**Computed minimum direct gap, ionisation energy and electron affinity for films that contain zinc**

The entries in the table are the minimum direct gap, ionisation energy and electron affinity of 8 films that contain zinc, computed with RPBE in SIESTA. The crystal structures used here had been relaxed beforehand with PBE.

| crystal | crystal structure | film | minimum direct gap (eV) | ionisation energy (eV) | electron affinity (eV) |
|---|---|---|---|---|---|
| Zn5Se2S3(11-20) | R3m | 3.9 Å | 3.35 | 6.1 | 2.7 |
| La2ZnP2Te(11-20) | P-6m2 | 4.6 Å | 1.42 | 4.6 | 3.3 |
| Mg2ZnCdS4(11-20) | P3m1 | 4.0 Å | 3.39 | 6.2 | 2.9 |
| Mg2Zn2HgTe5(11-20) | R3m | 6.8 Å | 1.88 | 5.3 | 3.4 |
| ZnSiN2(11-20) | P3m1 | 9.2 Å | 1.12 | 4.8 | 3.7 |
| Mg2ZnHgTe4(11-20) | R3m | 6.9 Å | 1.91 | 5.3 | 3.3 |
| ZnS(11-20) | P6_3mc | 5.8 Å | 3.14 | 6.2 | 3.0 |
| MgZn4Te5(11-20) | R3m | 8.8 Å | 2.21 | 5.3 | 3.1 |

Among the entries, 3 crystals contain sulfur. Their ionisation energy averages 6.2 eV, while the others average 5.1 eV. On the whole, the minimum direct gap is larger where the ionisation energy is higher. ZnSiN2(11-20) and La2ZnP2Te(11-20) show that the rule can fail. The ionisation energy is higher for ZnSiN2(11-20) (4.8 eV) than for La2ZnP2Te(11-20) (4.6 eV), whereas the minimum direct gap is smaller for ZnSiN2(11-20) (1.12 eV) than for La2ZnP2Te(11-20) (1.42 eV).